Table of maximum zone-centre phonon frequency without LO shift and band gap for crystals that contain germanium

Listed are 8 crystals that contain germanium with their maximum zone-centre phonon frequency without LO shift and band gap, all computed at the LDA level in VASP.

```
crystal,structure,"max. phonon at Γ, no LO shift (cm⁻¹)",band gap (eV)
GeBiSbSe4,I-4m2,136.2,0.0
PdGeAs,half-Heusler,174.0,0.0
SiGe5,P-3m1,388.1,0.0
GePb2C,P-4m2,449.6,0.0
SiGe,Pmma,484.2,0.3
Si5Ge3,P3m1,485.0,0.2
ZrHf2Ge3O9,P4/mmm,839.3,1.4
GeC,R-3m,970.7,0.4
```

Maximum zone-centre phonon frequency without LO shift and band gap tend to rise together: a higher maximum zone-centre phonon frequency without LO shift mostly means a larger band gap. Si5Ge3 is an exception: its maximum zone-centre phonon frequency without LO shift is higher than that of SiGe (485.0 cm⁻¹ against 484.2 cm⁻¹), yet its band gap is smaller (0.2 eV against 0.3 eV).